Calculated electron affinity and minimum direct gap of films that contain caesium

For 15 films that contain caesium, we collect here the electron affinity and minimum direct gap as obtained from PBE0@PBE calculations carried out in GPAW 26.7.0. Structural relaxation had been carried out beforehand with PBEsol, and these structures were used without change.

| crystal | crystal structure | film | electron affinity (eV) | minimum direct gap (eV) |
|---|---|---|---|---|
| Cs2Te(010) | Pnma | 8.6 Å | 1.205 | 2.82 |
| Cs2PtBr6(110) | Fm-3m | 15.0 Å | 4.512 | 3.10 |
| CsReN2F2(001) | C2/c | 12.2 Å | 2.893 | 3.20 |
| CsBSe3(001) | P2_1/c | 5.9 Å | 2.203 | 3.37 |
| CsI3(010) | Pnma | 10.2 Å | 3.284 | 3.41 |
| Cs2S3(100) | Cmc2_1 | 7.6 Å | 1.741 | 3.56 |
| CsGaSe3(010) | P2_1/c | 19.2 Å | 1.806 | 3.58 |
| Cs3I2Br(100) | Cmmm | 9.4 Å | 0.889 | 4.94 |
| CsK3Tl2Br6(11-20) | – | 7 Å, Tl at the surface | 1.673 | 5.12 |
| CsI(110) | CsCl type | 12.7 Å | 0.875 | 5.16 |
| CsKBr2(11-20) | – | 7 Å, Cs at the surface | 1.020 | 5.72 |
| CsK3Na2Br6(11-20) | – | 7 Å, Na at the surface | 1.580 | 5.72 |
| CsRb2K3Br6(11-20) | – | 7 Å, Rb at the surface | 1.181 | 5.76 |
| CsCSN(100) | Pnma | 4.0 Å | 1.014 | 5.97 |
| CsMgCl3(10-10) | P6_3/mmc | 6.2 Å | 0.562 | 7.06 |

In most cases, a crystal with a larger electron affinity than another has a smaller minimum direct gap. Not every pair follows this pattern. Although CsI3(010) has a larger electron affinity than Cs2Te(010), 3.284 eV versus 1.205 eV, its minimum direct gap of 3.41 eV is larger than that of Cs2Te(010), which is 2.82 eV.